Using GPAW, the outward shift of the neighbours, maximum gap near the Fermi level and defect formation energy of the 7 point defects in crystals that contain tin collected in this table were computed with PBEsol.

| crystal | crystal structure | defect | mean outward shift of neighbours (Å) | max. gap near the Fermi level (eV) | defect formation energy (eV) |
|---|---|---|---|---|---|
| La2Sn2O7 | Fd-3m | O vacancy (next to 4 La), cell of 43 atoms | 0.00 | 2.65 | 7.163 |
| Nb4Co4Sn3Pb | P-43m | Co vacancy, cell of 23 atoms | -0.04 | 0.66 | 2.897 |
| Si4SnC5 | R3m | Sn-on-Si antisite (site 4 of 4), cell of 40 atoms | 0.17 | 1.07 | 2.533 |
| Cu2ZnSnS4 | I-42m | Cu vacancy, cell of 31 atoms | -0.07 | 0.26 | 0.790 |
| Ge3SnTe4 | Cm | Sn vacancy, cell of 31 atoms | -0.04 | 0.22 | 0.764 |
| GeSnO4 | Cmmm | Ge-on-Sn antisite, cell of 24 atoms | -0.10 | 0.69 | 0.124 |
| Si3Ge4Sn | P-43m | Si-on-Ge antisite, cell of 32 atoms | -0.04 | 0.22 | 0.029 |

There is a general tendency for the maximum gap near the Fermi level to be larger where the defect formation energy is higher. One deviation concerns the Cu vacancy in Cu2ZnSnS4 and the Ge-on-Sn antisite in GeSnO4, where the defect formation energy is higher for the Cu vacancy in Cu2ZnSnS4 (0.790 eV, compared with 0.124 eV for the Ge-on-Sn antisite in GeSnO4) but the maximum gap near the Fermi level of the Cu vacancy in Cu2ZnSnS4 (0.26 eV) is smaller than that of the Ge-on-Sn antisite in GeSnO4 (0.69 eV). Among these crystals, the O vacancy in La2Sn2O7 has the highest defect formation energy, 7.163 eV, and the Si-on-Ge antisite in Si3Ge4Sn the lowest defect formation energy, 0.029 eV.

All defects are treated as neutral. Their energies are given for atoms exchanged with the pure elements.